## Computed distance to the site's neighbours, change in volume per atom and density of states near the Fermi level for point defects in crystals that contain palladium

The 6 point defects in crystals that contain palladium in the table below were treated with WC in SIESTA, and their calculated distance to the site's neighbours, change in volume per atom and density of states near the Fermi level are listed.

```
crystal      crystal structure                      defect  mean distance to neighbours (Å)  change in volume (%)  DOS within 0.4 eV of the Fermi level (states/eV per atom)
PdPt3Si2Ge2                 Pm                    12.5% Ga                           2.6575                -0.277                                                      0.252
SrPd2As2                P4/mmm                      25% In                           2.7662                 6.184                                                      0.378
Ba2Pd4BiAs3               I4mm                    12.5% Cu                           2.5840                -0.350                                                      0.421
BaPd2As2                P4/mmm                      25% Sb                           2.7571                 4.718                                                      0.476
SrPd2              cubic Laves  Co-doped, cell of 24 atoms                           2.6281                -1.222                                                      0.569
TiNi2PdSi4                  Pm                      25% Al                           2.6638                 1.356                                                      0.603
```

The highest density of states near the Fermi level in the table is that of TiNi2PdSi4 with 25% Al (0.603 states/eV per atom), and the lowest is that of PdPt3Si2Ge2 with 12.5% Ga (0.252 states/eV per atom). No clear relationship between the density of states near the Fermi level and the change in volume per atom is apparent in this table.